Calculated band gaps of crystals of two elements

We calculated the band gaps of 8 crystals of two elements. The calculations used HSE06 and were run in the unnamed code. All structures come from an earlier relaxation with r2SCAN. The mean atomic mass comes from the formula, not from the calculations.

```
crystal               mean atomic mass (u)  band gap (eV)
V3Pd2 (I4/mmm)                        73.1           0.00
PbSe2 (I4/mcm)                       121.7           0.21
Mg2Ge (antifluorite)                  40.4           0.52
Sc2O3 (R-3c)                          27.6           6.03
TiNi (Pmma)                           53.3           0.00
Ag3Au (P6_3/mmc)                     130.1           0.00
SnO2 (rutile)                         50.2           2.84
YAu2 (I4/mmm)                        160.9           0.00
```

In general, a larger band gap goes with a lower mean atomic mass. PbSe2 and TiNi go against this. PbSe2 has a larger band gap (0.21 eV against 0.00 eV), yet its mean atomic mass is higher (121.7 u against 53.3 u).